The table lists the band gaps of 11 crystals that contain sulfur, calculated with PW91 in Elk. The structures used in these calculations had previously been relaxed with PBE. The mean atomic mass is not a calculated result but follows directly from the chemical formula.

```
crystal            band gap (eV)  mean atomic mass (u)
BeS (zinc blende)            3.2                    21
MgS (wurtzite)               3.4                    28
LiGaS2 (R3m)                 1.3                    35
Be4Se3S (P-43m)              2.6                    38
Mg3Se2S (I-4m2)              2.7                    44
ZnS (wurtzite)               2.0                    49
ZnS (P6_3mc)                 2.0                    49
GaCuS2 (R3m)                 0.2                    49
CdS (wurtzite)               1.1                    72
LaS (rock salt)              0.0                    85
PbSnS2 (P4/mmm)              0.0                    98
```

A higher mean atomic mass is mostly accompanied by a smaller band gap in this table. An exception is Mg3Se2S: its mean atomic mass is higher than that of LiGaS2 (44 u against 35 u), yet its band gap is larger (2.7 eV against 1.3 eV).